Comparing crystals of space group P6_3/mmc by mean nearest-neighbour distance, density and formation energy

Below you will find 9 crystals of space group P6_3/mmc. Their mean nearest-neighbour distance, density and formation energy were calculated with PET-OMat-S, and UPET was the program used. Keep in mind that the mean atomic mass needs no calculation of this kind, since the formula already fixes it.

| crystal | mean nearest-neighbour distance (Å) | mean atomic mass (u) | density (g/cm³) | formation energy (eV/atom) |
|---|---|---|---|---|
| InCu2 | 2.61 | 81 | 8.707 | 0.09 |
| CuS | 2.20 | 48 | 4.641 | -0.20 |
| HfPt3 | 2.83 | 191 | 19.400 | -1.09 |
| HfPd3 | 2.81 | 124 | 12.831 | -0.87 |
| TaN | 2.23 | 97 | 14.812 | -1.08 |
| Zr2CS | 2.42 | 57 | 6.058 | -1.40 |
| TaCr2 | 2.56 | 95 | 11.363 | -0.12 |
| Be2Ru | 2.27 | 40 | 6.902 | -0.34 |
| Ti2SnC | 2.35 | 57 | 6.241 | -0.76 |

One trend stands out: when the density is higher, the mean atomic mass is in most cases higher too. Not every pair follows it. Compare Be2Ru and Zr2CS: the density of Be2Ru is 6.902 g/cm³, that of Zr2CS is 6.058 g/cm³, but for the mean atomic mass we find 40 u for Be2Ru and 57 u for Zr2CS, so the mean atomic mass of Be2Ru is lower.

Since density is mean atomic mass divided by volume per atom, heavier atoms can be outweighed by a larger volume. That is what happens for Zr2CS: its volume per atom is 15.52 Å³, against 9.55 Å³ for Be2Ru, so it ends up less dense despite its heavier atoms. Among these crystals, HfPt3 has the highest density (19.400 g/cm³). The lowest value, 4.641 g/cm³, is found for CuS.